### Maximum atomic spin moments of crystals of four elements: calculated values

For 17 crystals of four elements, the maximum atomic spin moments were calculated with r2SCAN using VASP 6.6.1, and the values are given below. The structures used here had been relaxed beforehand with rev-vdW-DF2. The mean atomic mass is included for reference and follows from the formula rather than from the calculations.

```
crystal	mean atomic mass (u)	max. spin moment of an atom (μB)
Cr3AlCl4O4 (Amm2)	32	2.9
Ti2Si3Sn2C3 (R3m)	45	0.5
NiPdW2O8 (Immm)	55	1.6
NbVSe2S2 (P-3m1)	61	1.3
VMoSe2S2 (P3m1)	61	1.0
VSnSe2S2 (P3m1)	65	1.4
VW2SnS8 (Imm2)	66	1.3
VW3SeS7 (P3m1)	75	1.0
ReMoSeS3 (P3m1)	76	0.8
VReSe2S2 (P-6m2)	77	1.0
CrBiS2Br2 (Pmm2)	81	3.1
VW3Se3S5 (P3m1)	83	1.0
Cr2SbIBr2 (Pmm2)	85	3.7
Zn3CrTl2Se4 (P-4m2)	97	4.0
VWTe3Se (P3m1)	116	1.2
V2W2Te7Se (P3m1)	120	1.2
Re2W2Te7Se (P3m1)	143	1.1
```

Of all entries, Zn3CrTl2Se4 has the largest maximum atomic spin moment, at 4.0 μB, while Ti2Si3Sn2C3 has the smallest, at 0.5 μB. In this set, the mean atomic mass and the maximum atomic spin moment appear to be unrelated. The 4 crystals that contain chromium have a mean maximum atomic spin moment of 3.4 μB. For the others, the mean is 1.1 μB.